## Table of density of states near the Fermi level and distance to the site's neighbours: point defects in crystals that contain phosphorus

Using VASP and PBEsol, the density of states near the Fermi level and distance to the site's neighbours were calculated for 14 point defects in crystals that contain phosphorus. The results are tabulated below.

| crystal | crystal structure | defect | DOS within 0.4 eV of the Fermi level (states/eV per atom) | mean distance to neighbours (Å) |
|---|---|---|---|---|
| Al3Ga3PN5 | P3m1 | Zn-doped, cell of 36 atoms | 0.0 | 2.068 |
| TaNbMoP3 | R3 | As-doped, cell of 24 atoms | 0.4 | 2.544 |
| Ga2PN | P3m1 | 25% C | 0.1 | 2.006 |
| Fe2P | P-62m | 5.56% Ni | 0.9 | 2.659 |
| TiPO4 | Cmcm | 25% Ge | 0.2 | 1.748 |
| LiFeP | P4/nmm | 12.5% Cd | 0.4 | 2.764 |
| TaNb3As2P2 | Cm | 25% S | 0.3 | 2.525 |
| TaNb5As3P3 | Cm | 16.7% Si | 0.3 | 2.586 |
| InB2As2P | P3m1 | Zn-doped, cell of 24 atoms | 0.1 | 2.329 |
| Nb2PN | P6_3/mmc | 25% Se | 0.5 | 2.743 |
| In2SbP | P3m1 | Zn-doped, cell of 36 atoms | 0.1 | 2.528 |
| TiCu4As2P2 | P4/mmm | Ge-doped, cell of 36 atoms | 0.5 | 2.611 |
| NbP | NiAs type | 12.5% O | 0.4 | 2.466 |
| TiOsP | P-62m | 11.1% Nb | 0.6 | 2.891 |

The densities of states near the Fermi level and distances to the site's neighbours broadly follow each other: where the density of states near the Fermi level is higher, the distance to the site's neighbours is mostly larger too. A case that does not fit is the comparison of Ge-doped TiCu4As2P2 (density of states near the Fermi level 0.5 states/eV per atom, distance to the site's neighbours 2.611 Å) with LiFeP with 12.5% Cd (density of states near the Fermi level 0.4 states/eV per atom, distance to the site's neighbours 2.764 Å), where the higher density of states near the Fermi level is accompanied by a smaller distance to the site's neighbours. The distance to the site's neighbours is largest for TiOsP with 11.1% Nb and smallest for TiPO4 with 25% Ge, with values of 2.891 Å and 1.748 Å respectively.